We calculate the net spin moments per atom of 10 crystals that contain iron. We use vdW-DF-C09 and run the calculations in SIESTA. The table below shows the results. PBEsol provides the relaxed structures. The calculations here start from them. Mean atomic mass is a property of the formula. It is not an output of the calculations.

\begin{tabular}{lrrr}
\hline
crystal & structure & mean atomic mass (u) & net moment per atom (μB) \\
\hline
TiFeO3 & R3c & 30.3 & 0.00 \\
ZrFeN2Cl & F222 & 42.1 & 0.00 \\
KLaHfFeO6 & F-43m & 50.8 & 0.20 \\
KLaTaFeO6 & F-43m & 51.1 & 0.47 \\
FeNi & C2/m & 57.3 & 1.58 \\
AlFeBi2O6 & R3 & 59.7 & 0.50 \\
MnFe2Ni5Pd4 & Pmm2 & 73.8 & 1.17 \\
FePd & P3m1 & 81.1 & 1.56 \\
FePd & R-3m & 81.1 & 1.57 \\
MnFe2Pd4Pt5 & Pmm2 & 130.6 & 1.08 \\
\hline
\end{tabular}

Crystals with a larger net spin moment per atom mostly have a higher mean atomic mass as well. An exception is FeNi against MnFe2Pd4Pt5. Its net spin moment per atom is larger (1.58 μB against 1.08 μB), yet its mean atomic mass is lower (57.3 u against 130.6 u). The mean net spin moment per atom is 1.34 μB for the 4 crystals that contain palladium and 0.46 μB for all others. Calculations like these leave open whether each crystal can actually be made. A few may exist only on paper.